Listed below are the density, minimum direct gap and lattice parameter a of 7 crystals with the zinc-blende structure. The numbers come from calculations with rVV10 as the method and the unnamed code as the code. The mean atomic mass in the table is not a calculated result but follows directly from the formula.

\begin{tabular}{lrrrr}
\hline
crystal & density (g/cm³) & mean atomic mass (u) & minimum direct gap (eV) & a (Å) \\
\hline
SiC & 3.1 & 20 & 4.691 & 4.39 \\
GaN & 5.8 & 42 & 1.363 & 4.57 \\
AlN & 3.2 & 20 & 4.011 & 4.41 \\
MgO & 2.7 & 20 & 3.430 & 4.60 \\
BN & 3.4 & 12 & 8.759 & 3.64 \\
BAs & 5.0 & 43 & 3.292 & 4.83 \\
BP & 2.9 & 21 & 3.453 & 4.57 \\
\hline
\end{tabular}

The largest minimum direct gap in this set belongs to BN (8.759 eV) and the smallest to GaN (1.363 eV). The mean atomic mass and the minimum direct gap move mostly in opposite directions: a higher mean atomic mass usually goes with a smaller minimum direct gap. BAs and GaN go against this tendency: BAs has the higher mean atomic mass (43 u against 42 u), yet its minimum direct gap is larger, 3.292 eV against 1.363 eV.